Films with (100) faces, electron affinity, ionisation energy and band gap

The 11 films with (100) faces in the table are listed with their electron affinity, ionisation energy and band gap. These were obtained from calculations with HSE03 in VASP 6.6.1. Before these calculations, the structures were relaxed with PBE.

```
crystal	crystal structure	film	electron affinity (eV)	ionisation energy (eV)	band gap (eV)
Li3AgBrCl3(100)	I4mm	5.2 Å	2.748	7.215	4.467
Pb3TeSe2(100)	Immm	6.4 Å	3.207	4.777	1.571
SrSnN2(100)	P4/nmm	8.0 Å	3.296	4.207	0.911
In3AsP2(100)	I-4m2	4.3 Å	3.357	5.535	2.177
ZrTiO4(100)	I-4m2	7.8 Å	3.470	7.678	4.209
HfTiO4(100)	I-4m2	7.8 Å	3.514	7.758	4.244
Ga2SbP(100)	Pmn2_1	8.3 Å	3.672	5.391	1.719
Sc2GeTe2Se2(100)	Imm2	5.7 Å	3.823	4.957	1.135
Sc2GeTe4(100)	I-4m2	8.9 Å	3.965	4.960	0.995
In3Sb2As(100)	I-4m2	6.9 Å	4.216	4.904	0.689
TiO2(100)	Pbcn	9.2 Å	5.090	8.669	3.579
```

The band gap and the ionisation energy tend to rise together. An exception: Li3AgBrCl3(100), with a larger band gap than TiO2(100) (4.467 eV against 3.579 eV), has an ionisation energy of 7.215 eV, which is lower than the 8.669 eV of TiO2(100). Likewise, Pb3TeSe2(100) has a larger band gap than Sc2GeTe4(100) (1.571 eV vs. 0.995 eV) and nevertheless a lower ionisation energy (4.777 eV vs. 4.960 eV).